# Change in volume per atom and substitution energy of phosphorus-doped crystals

Listed below are the change in volume per atom and substitution energy of 12 phosphorus-doped crystals. All values were calculated with PBE using VASP.

```
crystal    crystal structure                     defect  change in volume (%)  substitution energy (eV)
ZrHf2CN                  R3m  P-doped, cell of 35 atoms                  2.52                     2.011
PdAs2                   Pa-3  P-doped, cell of 24 atoms                 −0.92                    −0.004
MoSiC2                P6_3mc  P-doped, cell of 32 atoms                  2.69                    −0.975
GaInO3              P6_3/mmc  P-doped, cell of 30 atoms                  4.58                     5.511
Zn2HgSeS2               P3m1  P-doped, cell of 36 atoms                 −1.37                     0.796
WSiC2                 P6_3mc  P-doped, cell of 32 atoms                  2.40                    −0.502
ZrHfCN                   R3m  P-doped, cell of 28 atoms                  3.09                     1.181
Si3Ge                     Pm  P-doped, cell of 24 atoms                 −0.70                     0.285
Si                   diamond  P-doped, cell of 54 atoms                 −0.48                     0.236
SiC                   P6_3mc  P-doped, cell of 48 atoms                 −0.46                     1.800
Si7C                   P-43m  P-doped, cell of 32 atoms                  3.17                    −1.515
Zn5CdO6                 P3m1  P-doped, cell of 48 atoms                  2.38                     4.421
```

No clear relation between the change in volume per atom and the substitution energy is seen in this table. Despite almost equal values of change in volume per atom, 2.40 % for P-doped WSiC2 and 2.38 % for P-doped Zn5CdO6, the substitution energy is −0.502 eV for the one and 4.421 eV for the other. P-doped GaInO3 has the highest substitution energy of the table, 5.511 eV, and P-doped Si7C the lowest, −1.515 eV. The mean substitution energy is −0.112 eV for the 6 crystals that contain silicon and 2.319 eV for all others in the table.

Only neutral defects are considered, and the pure elements serve as the source and sink of the exchanged atoms.